Below are 9 crystals that contain oxygen. The columns give their maximum atomic spin moment and mean nearest-neighbour distance. These values come from PBEsol calculations in the unnamed code.

```
crystal,structure,max. spin moment of an atom (μB),mean nearest-neighbour distance (Å)
MoO2,P4_2/mnm,1.20,1.99
La2TiFeO6,P4/mmm,1.36,2.06
Al2Co3GeO8,Imm2,2.20,1.87
TaVO4,Cmmm,1.36,1.98
BaSrCo6O8,Immm,2.06,1.96
La2TiCoO6,Fm-3m,0.86,2.08
La2AlFeO6,Fm-3m,0.81,2.03
GdNbO4,I4_1/a,6.88,1.95
Cr2FeO4,spinel,3.01,1.96
```

The mean nearest-neighbour distance mostly falls as the maximum atomic spin moment grows. A few crystals may break this pattern. La2TiFeO6 and MoO2 go against this tendency. La2TiFeO6 has the larger maximum atomic spin moment, 1.36 μB against 1.20 μB. Yet its mean nearest-neighbour distance is larger, 2.06 Å against 1.99 Å.